Density of states near the Fermi level and work function across films with (001) faces

Below you'll find density of states near the Fermi level and work function for 7 films with (001) faces. These are calculated values. I used GPAW with WC. I didn't relax the structures with the method used here. They had been relaxed with PBEsol beforehand.

```
crystal	crystal structure	film	DOS within 0.2 eV of the Fermi level (states/eV per atom)	work function (eV)
IrO2(001)	rutile	7.9 Å	0.8	5.078
Ti3Au4Hg2(001)	–	13 Å, Hg at the surface	0.7	4.562
Ta2NbSi6(001)	C222	13.1 Å	0.6	4.246
HfTaNbSi6(001)	–	13 Å, Hf at the surface	0.6	3.539
TaB(001)	Cmcm	4.7 Å	0.4	3.950
YBi(001)	rock salt	15.6 Å	0.1	4.056
ScN(001)	–	11 Å, Sc at the surface	0.0	3.562
```

HfTaNbSi6(001) has the smallest work function here, 3.539 eV. At the other end is IrO2(001), with 5.078 eV. Crystals with a higher density of states near the Fermi level mostly have a larger work function as well. It's a tendency, not a rule. Compare HfTaNbSi6(001) with YBi(001). HfTaNbSi6(001) has a higher density of states near the Fermi level (0.6 states/eV per atom against 0.1 states/eV per atom). Its work function, though, is smaller: 3.539 eV against 4.056 eV.